Calculated ionisation energy and minimum direct gap of films that contain oxygen

All ionisation energy and minimum direct gap values for the 11 films that contain oxygen below were calculated in VASP 6.6.1 at the r2SCAN level. The crystal structures used here had been relaxed beforehand with PBEsol.

| crystal | crystal structure | film | ionisation energy (eV) | minimum direct gap (eV) |
|---|---|---|---|---|
| La2O3(0001) | P-3m1 | 6.0 Å | 5.79 | 4.58 |
| SrHfO3(100) | I4/mcm | 5.7 Å | 5.55 | 4.38 |
| SiO2(0001) | P3_221 | 9.1 Å | 8.70 | 4.36 |
| ZrTiO4(100) | Pmn2_1 | 7.8 Å | 7.67 | 4.34 |
| ZrO2(100) | – | 8 Å, O at the surface | 7.64 | 4.05 |
| SiGeO4(010) | P2_1/c | 8.7 Å | 8.97 | 3.59 |
| HfO2(100) | P4_2/nmc | 5.3 Å | 4.83 | 3.01 |
| Hf2SeO3(001) | – | 10 Å, Se at the surface | 6.53 | 2.57 |
| Sr2ZnWO6(010) | P2_1/c | 11.2 Å | 6.27 | 2.51 |
| In2O3(001) | C2/c | 10.6 Å | 6.54 | 1.84 |
| TiO2(001) | rutile | 4.4 Å | 5.62 | 1.83 |

The ionisation energy ranges from 4.83 eV for HfO2(100) up to 8.97 eV for SiGeO4(010). No evident connection between the ionisation energy and the minimum direct gap emerges from these data. Similar ionisation energies, 5.55 eV for SrHfO3(100) and 5.62 eV for TiO2(001), go here with distinctly different minimum direct gaps, 4.38 eV and 1.83 eV.